For 14 crystals of space group C2/m that contain silicon I calculated formation energies with PBE. The runs were done in Quantum ESPRESSO, and the results are in the table. Unlike the other columns, mean atomic mass follows from the formula and was not calculated.

```
crystal     mean atomic mass (u)  formation energy (eV/atom)
Si6GeSnO16                 25.66                       -2.26
YAlSi2O7                   25.82                       -3.01
ZrSi3Ge2N8                 30.91                       -0.48
LuAlSi2O7                  33.65                       -3.03
LuYSi2O7                   39.28                       -3.24
ZrSiSn2O8                  40.39                       -2.22
Hf2SiGeO8                  48.81                       -2.65
Zr2GaSi3                   56.07                       -0.64
VWSi4                      57.85                       -0.39
VReSi4                     58.25                       -0.43
NbReSi4                    65.24                       -0.43
WMoSi4                     65.36                       -0.42
CoW3Si6Ge2                 77.02                       -0.12
HfW2Si6                    79.41                       -0.33
```

In most cases, the crystal with the higher formation energy also has the higher mean atomic mass. Si6GeSnO16 and LuYSi2O7 do not fit the tendency. The formation energy of Si6GeSnO16 is higher (-2.26 eV/atom against -3.24 eV/atom), while its mean atomic mass is lower (25.66 u against 39.28 u). Splitting the table, the 6 crystals that contain oxygen average -2.73 eV/atom in formation energy, against -0.41 eV/atom for all others. The highest formation energy in the table belongs to CoW3Si6Ge2 (-0.12 eV/atom), the lowest to LuYSi2O7 (-3.24 eV/atom).